For 6 crystals of space group P4_2/mmc, the density and mean nearest-neighbour distance were calculated with r2SCAN using the unnamed plane-wave code. The results are given below. Unlike the other columns, the mean atomic mass follows directly from the formula.

| crystal | density (g/cm³) | mean atomic mass (u) | mean nearest-neighbour distance (Å) |
|---|---|---|---|
| W3Mo | 16.7 | 162 | 2.594 |
| PtSe | 10.5 | 137 | 2.440 |
| Ni2AuSn | 12.4 | 108 | 2.637 |
| PdSe | 7.0 | 93 | 2.450 |
| NiSe | 6.2 | 69 | 2.314 |
| NaO | 2.0 | 19 | 2.108 |

In most cases, a higher mean atomic mass goes with a higher density. PtSe and Ni2AuSn run against this tendency: PtSe has the higher mean atomic mass (137 u against 108 u), yet its density is lower (10.5 g/cm³ against 12.4 g/cm³). Although the atoms of PtSe are heavier on average than those of Ni2AuSn, PtSe has the lower density. Its atoms take up more room, 21.648 Å³ against 14.500 Å³, and this accounts for the difference. The density ranges from 2.0 g/cm³ for NaO to 16.7 g/cm³ for W3Mo.